Listed below are 7 crystals of space group P-3m1 together with their Poisson's ratio and elastic constant C13. All values were obtained from r2SCAN calculations performed in the unnamed plane-wave code.

\begin{tabular}{lrr}
\hline
crystal & Poisson's ratio & C13 (GPa) \\
\hline
K3NaTe2O8 & 0.286 & 12 \\
K3NaSe2O8 & 0.248 & 13 \\
K3NaS2O8 & 0.245 & 15 \\
SiSn5 & 0.251 & 23 \\
AlCu2Ru & 0.320 & 93 \\
ScInN2 & 0.321 & 107 \\
Zr2HfCN2 & 0.218 & 146 \\
\hline
\end{tabular}

No systematic connection between the Poisson's ratio and the elastic constant C13 is apparent in these data. Moving down the group gives a Poisson's ratio that increases without exception: K3NaS2O8 0.245, K3NaSe2O8 0.248, K3NaTe2O8 0.286.